## Minimum direct gap and effective hole mass for crystals of three elements

I ran SCAN calculations in VASP 6.6.1 for 13 crystals of three elements, and the table gives the resulting minimum direct gap and effective hole mass. The crystal structures had been relaxed with r2SCAN before these calculations.

| crystal | minimum direct gap (eV) | hole mass (mₑ) |
|---|---|---|
| HfGeO4 (P2_1/c) | 3.18 | 1.8 |
| YNbO4 (P2/c) | 4.12 | 1.8 |
| TiGeO4 (P2_1/c) | 1.90 | 1.7 |
| GeSnO4 (P2_1/c) | 1.70 | 1.4 |
| Sc2Si2O7 (Fd-3m) | 4.39 | 1.4 |
| TiSiO4 (P-3m1) | 3.69 | 1.2 |
| ScInO3 (R-3c) | 2.48 | 0.8 |
| HfSi5C6 (P3m1) | 1.58 | 0.7 |
| Cu3AgBr4 (P-43m) | 0.73 | 0.6 |
| Cd2SeS (Cm) | 1.18 | 0.3 |
| Zn2TeSe (Pm) | 1.34 | 0.2 |
| Zn4Te3Se (I-42m) | 1.51 | 0.2 |
| Zn5HgTe6 (Cm) | 1.01 | 0.2 |

Cu3AgBr4 shows the smallest minimum direct gap (0.73 eV), and Sc2Si2O7 the largest (4.39 eV). On the whole, the effective hole mass follows the minimum direct gap: where the minimum direct gap is larger, the effective hole mass is usually larger too. Compare Sc2Si2O7 with HfGeO4. The minimum direct gap is 4.39 eV for Sc2Si2O7 and 3.18 eV for HfGeO4, so it is larger for Sc2Si2O7, yet the effective hole mass of Sc2Si2O7, 1.4 mₑ, is smaller than the 1.8 mₑ of HfGeO4. Of the crystals listed, 7 contain oxygen. Their mean minimum direct gap is 3.07 eV, while the others have a mean of 1.23 eV.